## Mean nearest-neighbour distance and surface energy of films that contain sulfur

UPET 0.3.1 calculations with PET-MAD-S 1.6 gave the mean nearest-neighbour distance and surface energy of the 14 films that contain sulfur in the table.

```
crystal           crystal structure    film  mean nearest-neighbour distance (Å)  surface energy (J/m²)
ReTeS(001)                    F-43m  10.0 Å                                2.448                   0.59
Cd2HgSeS2(11-20)               P3m1   4.3 Å                                2.483                   0.29
HgS(10-10)                 wurtzite   3.7 Å                                2.467                   0.18
CdHgS2(100)                  Pmn2_1   6.2 Å                                2.468                   0.34
CuBiSCl2(100)                  Cmcm   4.0 Å                                2.456                   0.20
Zn3Te2S(010)                     Cm   6.3 Å                                2.415                   0.39
Cs2HfS3(010)                 P2_1/m   3.9 Å                                2.735                   0.16
CdS(10-10)                 wurtzite  14.6 Å                                2.496                   0.41
Pb4SeS3(11-20)                 R-3m  10.5 Å                                2.826                   0.51
CdPbSeS(11-20)                  R3m  10.6 Å                                2.575                   0.34
NaS(11-20)                 P6_3/mmc   6.7 Å                                2.449                   0.50
SnTeS(001)                    F-43m   5.6 Å                                2.617                   0.24
KYS2(11-20)                    R-3m   4.0 Å                                2.735                   0.61
ZnS(110)                zinc blende   7.6 Å                                2.272                   0.54
```

The mean nearest-neighbour distance ranges from 2.272 Å for ZnS(110) to 2.826 Å for Pb4SeS3(11-20). A plot of surface energy against mean nearest-neighbour distance for these crystals would show scatter rather than a trend. ReTeS(001) and CuBiSCl2(100) have nearly the same mean nearest-neighbour distance (2.448 Å and 2.456 Å) but clearly different surface energies (0.59 J/m² and 0.20 J/m²).